### Table of volume per atom, formation energy and net spin moment per atom for crystals of space group P2 that contain oxygen

This table holds calculated values for 7 crystals of space group P2 that contain oxygen. It gives their volume per atom, formation energy and net spin moment per atom. PBE+U in VASP was used. The column for mean atomic mass follows directly from each formula.

<table>
<tr><th>crystal</th><th>volume per atom (Å³)</th><th>formation energy (eV/atom)</th><th>mean atomic mass (u)</th><th>net moment per atom (μB)</th></tr>
<tr><td>NaLiCr2O4</td><td>10.05</td><td>−2.312</td><td>25</td><td>0.0</td></tr>
<tr><td>Nb2VZnO8</td><td>11.37</td><td>−2.662</td><td>36</td><td>0.0</td></tr>
<tr><td>Al7FeSb4O18</td><td>12.35</td><td>−2.741</td><td>34</td><td>0.2</td></tr>
<tr><td>LiVTe3O12</td><td>12.64</td><td>−1.641</td><td>37</td><td>0.0</td></tr>
<tr><td>Tl4Fe3CoO8</td><td>13.84</td><td>−1.169</td><td>73</td><td>0.1</td></tr>
<tr><td>NaMn6TlO12</td><td>14.39</td><td>−1.843</td><td>37</td><td>1.0</td></tr>
<tr><td>V3AgO6</td><td>14.82</td><td>−2.113</td><td>36</td><td>0.4</td></tr>
</table>

Crystals with a larger volume per atom mostly have a larger net spin moment per atom. LiVTe3O12 is an exception. Its volume per atom is larger than that of Al7FeSb4O18 (12.64 Å³ against 12.35 Å³). But its net spin moment per atom is smaller: 0.0 μB against 0.2 μB.